**Maximum zone-centre phonon frequency without LO shift and refractive index of crystals that contain nitrogen**

This table summarises the maximum zone-centre phonon frequency without LO shift and refractive index of 12 crystals that contain nitrogen. The values are not measured but were calculated with PBE in the unnamed code.

| crystal | max. phonon at Γ, no LO shift (cm⁻¹) | long-wavelength refractive index |
|---|---|---|
| Y2Sc3GaN6 (R3) | 623.34 | 2.63 |
| Sc4GaN5 (R-3m) | 646.56 | 3.24 |
| Sc3AlInN5 (R3m) | 664.51 | 2.99 |
| AlGa5N6 (P31m) | 669.63 | 2.39 |
| Ga3AlN4 (Cm) | 676.40 | 2.36 |
| YAl2N3 (P-3m1) | 699.32 | 2.76 |
| Al5GaN6 (P31m) | 706.20 | 2.18 |
| AlGa4N5 (I-4m2) | 741.06 | 2.40 |
| Al3Ga5N8 (P3m1) | 787.02 | 2.32 |
| YAl3Ga2N6 (P3m1) | 802.88 | 2.40 |
| Si2GeN4 (I-42d) | 904.84 | 2.25 |
| Si3Ge3N8 (P-6) | 958.42 | 2.17 |

Within this set, the highest maximum zone-centre phonon frequency without LO shift belongs to Si3Ge3N8 (958.42 cm⁻¹), while the lowest maximum zone-centre phonon frequency without LO shift is found for Y2Sc3GaN6 (623.34 cm⁻¹). A higher refractive index is, for the most part, accompanied by a lower maximum zone-centre phonon frequency without LO shift. YAl3Ga2N6 departs from this trend. Its refractive index is higher than that of Al5GaN6 (2.40 against 2.18), yet its maximum zone-centre phonon frequency without LO shift is higher (802.88 cm⁻¹ against 706.20 cm⁻¹).